The table holds maximum atomic spin moment and gap between filled and empty levels for 7 antimony-doped crystals. The values come from HSE06@PBE calculations run in GPAW. The geometries come from a prior relaxation with PBE.

<table>
<tr><th>crystal</th><th>crystal structure</th><th>defect</th><th>max. spin moment of an atom (μB)</th><th>gap between filled and empty levels (eV)</th></tr>
<tr><td>SiO2</td><td>C2</td><td>Sb-doped, cell of 24 atoms</td><td>0.21</td><td>1.9</td></tr>
<tr><td>SnSiO4</td><td>C222_1</td><td>Sb-doped, cell of 24 atoms</td><td>0.18</td><td>1.7</td></tr>
<tr><td>Si3Ge3N8</td><td>P31c</td><td>Sb-doped, cell of 28 atoms</td><td>0.17</td><td>1.1</td></tr>
<tr><td>ZrO2</td><td>P4_2/nmc</td><td>Sb-doped, cell of 24 atoms</td><td>0.21</td><td>1.0</td></tr>
<tr><td>ZrHfO4</td><td>P-4m2</td><td>Sb-doped, cell of 24 atoms</td><td>0.22</td><td>1.0</td></tr>
<tr><td>HgS</td><td>P3_221</td><td>Sb-doped, cell of 24 atoms</td><td>0.26</td><td>0.9</td></tr>
<tr><td>K2Te</td><td>Immm</td><td>Sb-doped, +1% biaxial strain in the (110) plane, cell of 24 atoms</td><td>0.25</td><td>0.8</td></tr>
</table>

Of all entries, Sb-doped HgS has the largest maximum atomic spin moment, at 0.26 μB, and Sb-doped Si3Ge3N8 the smallest, at 0.17 μB. As a rule, a larger maximum atomic spin moment goes with a smaller gap between filled and empty levels, though not in every case. Compare Sb-doped SiO2 with Sb-doped Si3Ge3N8: maximum atomic spin moment 0.21 μB against 0.17 μB, gap between filled and empty levels 1.9 eV against 1.1 eV. The maximum atomic spin moment of Sb-doped SiO2 is larger, yet its gap between filled and empty levels is larger. The mean maximum atomic spin moment is 0.19 μB among the 3 crystals that contain silicon and 0.23 μB among the rest.